### Results for crystals that contain sulfur: effective electron mass and band gap

This table holds calculated effective electron mass and band gap for 14 crystals that contain sulfur. The method was PBE, run in CP2K. The crystal structures were relaxed beforehand with PBEsol. Mean atomic mass depends only on the formula. It is not a result of the calculations.

| crystal | structure | electron mass (mₑ) | mean atomic mass (u) | band gap (eV) |
|---|---|---|---|---|
| Mg3Zn3Se2S4 | R3 | 0.166 | 46 | 2.1 |
| ZnGa2Se2S2 | C2 | 0.178 | 61 | 1.8 |
| MgZn3S4 | Pm | 0.192 | 44 | 2.4 |
| MgSnPbS3 | I4mm | 0.281 | 74 | 0.5 |
| BiS2 | C2/m | 0.353 | 91 | 1.0 |
| Y2GeS4 | I-4m2 | 0.377 | 54 | 1.0 |
| Sr4SeS3 | Pm-3m | 0.381 | 66 | 2.3 |
| Li8SO3 | P-42m | 0.470 | 11 | 2.6 |
| NaLiS2 | P-6m2 | 0.536 | 24 | 1.1 |
| LiNbSO2 | Cc | 0.595 | 33 | 0.7 |
| Li2SO4 | Cmcm | 0.665 | 16 | 6.3 |
| Cs2HfS3 | P2_1/m | 0.689 | 90 | 1.5 |
| Au2BiS3 | P2_1/c | 1.081 | 117 | 0.6 |
| BaPS3 | P2_1/c | 1.201 | 53 | 3.1 |

The table shows no clear relation between the band gap and the effective electron mass. 3 crystals in the table contain zinc. Their mean effective electron mass is 0.179 mₑ. The others average 0.603 mₑ.